All entries in the table come from PBE calculations in Quantum ESPRESSO and give the electronic permittivity and transverse speed of sound of 10 crystals that contain oxygen.

```
crystal,structure,electronic relative permittivity,transverse speed of sound (km/s)
NaLuO2,I4_1/amd,3.61,3.07
LiAlO2,R-3m,3.11,5.49
SrTiO3,cubic perovskite,6.20,4.66
NaAlO2,R-3m,2.96,5.17
Li2TaNbO6,R3,5.20,3.46
KNbO3,R3m,5.13,2.62
ScInO3,P6_3/mmc,4.66,3.37
HfPbO3,cubic perovskite,6.50,2.93
CaTiO3,cubic perovskite,6.19,5.19
BaTiO3,cubic perovskite,6.67,4.23
```

Values of transverse speed of sound range from 2.62 km/s for KNbO3 to 5.49 km/s for LiAlO2. Within these crystals, the transverse speed of sound gives little guide to the electronic permittivity.